The table below lists the substitution energy and distance to the site's neighbours of 10 arsenic-doped crystals. All values were calculated with PBEsol in GPAW.

| crystal | crystal structure | defect | substitution energy (eV) | mean distance to neighbours (Å) |
|---|---|---|---|---|
| Ca4SiGe | P4/mmm | As-doped, cell of 24 atoms | -1.2 | 3.12 |
| Te2S | C2 | As-doped, cell of 24 atoms | 0.2 | 2.32 |
| SiGe2Pb | P-4m2 | As-doped, cell of 32 atoms | 0.2 | 2.62 |
| SiGe3 | P3m1 | As-doped, cell of 32 atoms | 0.3 | 2.51 |
| Si5Ge | C2/m | As-doped, cell of 36 atoms | 0.3 | 2.44 |
| Si2Ge | P3m1 | As-doped, cell of 24 atoms | 0.4 | 2.47 |
| SiGe | P3m1 | As-doped, cell of 24 atoms | 0.4 | 2.47 |
| Si5Ge3 | Pm | As-doped, cell of 32 atoms | 0.5 | 2.45 |
| NbP | I4_1md | As-doped, cell of 36 atoms | 0.8 | 2.57 |
| MoP | WC type | As-doped, cell of 36 atoms | 1.1 | 2.49 |

The substitution energy does not follow the distance to the site's neighbours in any clear way across this set.